## Calculated net spin moments per atom for crystals of space group P3m1

We look at 8 crystals of space group P3m1. Their net spin moments per atom were calculated with r2SCAN. The code was GPAW. The structures used here come from an earlier relaxation with PBEsol. The mean atomic mass is not a calculated result. It follows from the formula.

| crystal | net moment per atom (μB) | mean atomic mass (u) |
|---|---|---|
| MnCdTe2 | 1.250 | 105.6 |
| MnCdS2 | 1.250 | 57.9 |
| Fe6Si3Ge2Sn | 0.893 | 56.9 |
| Al3CoPt4 | 0.206 | 115.0 |
| Co2NCl | 0.818 | 41.8 |
| VMnSbAs | 1.114 | 75.6 |
| MnCoNi2 | 1.538 | 57.8 |
| FeCo3Pd2 | 1.472 | 74.2 |

The largest net spin moment per atom in the table belongs to MnCoNi2. The smallest belongs to Al3CoPt4. There is no clear link between mean atomic mass and net spin moment per atom in these data. Compare Fe6Si3Ge2Sn and MnCoNi2. The mean atomic mass is almost equal (56.9 u, 57.8 u). The net spin moment per atom is not (0.893 μB, 1.538 μB). For the 4 crystals that contain manganese, the mean net spin moment per atom comes to 1.288 μB. For all other crystals, it comes to 0.847 μB.